# Mean nearest-neighbour distance and lattice parameter b for a set of crystals of space group Pm that contain silicon

This table gives mean nearest-neighbour distance and lattice parameter b for 17 crystals of space group Pm that contain silicon. None of these values are measured. They come from SCAN calculations carried out in VASP.

| crystal | mean nearest-neighbour distance (Å) | b (Å) |
|---|---|---|
| SiGe5N8 | 1.811 | 3.06 |
| NbSi2Sn2PbC2 | 2.204 | 3.08 |
| Ni3PdSi3Ge | 2.293 | 3.38 |
| NiPtSiGe | 2.349 | 3.53 |
| PdPt3Si3Ge | 2.412 | 3.59 |
| PdPtSiGe | 2.427 | 3.60 |
| ZrNbRu2Si2 | 2.529 | 3.74 |
| Zr2HfWSi4 | 2.538 | 3.75 |
| Si5Ge7 | 2.389 | 3.94 |
| Ti2PtIrSi4 | 2.502 | 3.96 |
| SiGe5Sb8 | 2.650 | 4.04 |
| SiGe5Sn2 | 2.494 | 4.14 |
| Si5Sn7 | 2.542 | 4.26 |
| SiGeSn3 | 2.598 | 4.38 |
| V2W2Si5Ge3 | 2.559 | 4.53 |
| W2Mo2Si5Ge3 | 2.585 | 4.58 |
| Ta2W2Si5Ge3 | 2.629 | 4.62 |

Crystals with a larger lattice parameter b mostly have a larger mean nearest-neighbour distance as well, though this is a tendency and not a strict rule. The trend does not hold for V2W2Si5Ge3 and SiGe5Sb8. The lattice parameter b is 4.53 Å for V2W2Si5Ge3 and 4.04 Å for SiGe5Sb8, while the mean nearest-neighbour distance is 2.559 Å and 2.650 Å respectively, so the mean nearest-neighbour distance of V2W2Si5Ge3 is smaller.

Likewise, SiGe5Sn2 has a larger lattice parameter b than Zr2HfWSi4 (4.14 Å and 3.75 Å), but its mean nearest-neighbour distance is smaller than that of Zr2HfWSi4: 2.494 Å for SiGe5Sn2 compared with 2.538 Å for Zr2HfWSi4. The mean nearest-neighbour distance is largest for SiGe5Sb8 (2.650 Å) and smallest for SiGe5N8 (1.811 Å).